### Minimum direct gap and mean nearest-neighbour distance across crystals of four elements

This table gives minimum direct gap and mean nearest-neighbour distance for 14 crystals of four elements. Calculations done in GPAW 26.7.0 at the PBE level.

| crystal | minimum direct gap (eV) | mean nearest-neighbour distance (Å) |
|---|---|---|
| CdGePN (P3m1) | 0.360 | 2.08 |
| Mg4SiGeO8 (C2/m) | 3.329 | 1.89 |
| Zn2CdHgS4 (P-42m) | 0.908 | 2.42 |
| LaSc2BO6 (R32) | 3.617 | 1.80 |
| ZrTi5N4O6 (Cm) | 1.734 | 1.98 |
| ZrHf2TiO8 (P-42m) | 3.389 | 2.00 |
| ZrHfSi2O8 (I-4m2) | 5.003 | 1.73 |
| AlGaSbAs (R3m) | 0.269 | 2.55 |
| GePb3TeSe3 (Cm) | 0.222 | 2.86 |
| Mg2TiSnO6 (P4/mmm) | 2.101 | 2.08 |
| Al4Te2SeS (Pm) | 1.546 | 2.50 |
| NaCuTe2H2 (Pccm) | 1.344 | 2.01 |
| BaTiTe2H2 (Pmm2) | 0.284 | 2.35 |
| YAl2BiO6 (I-42m) | 2.685 | 2.01 |

Minimum direct gap and mean nearest-neighbour distance tend to move in opposite directions here. There are exceptions. One case that does not fit: Al4Te2SeS against CdGePN. The minimum direct gap of Al4Te2SeS is larger (1.546 eV against 0.360 eV). Its mean nearest-neighbour distance is larger (2.50 Å against 2.08 Å).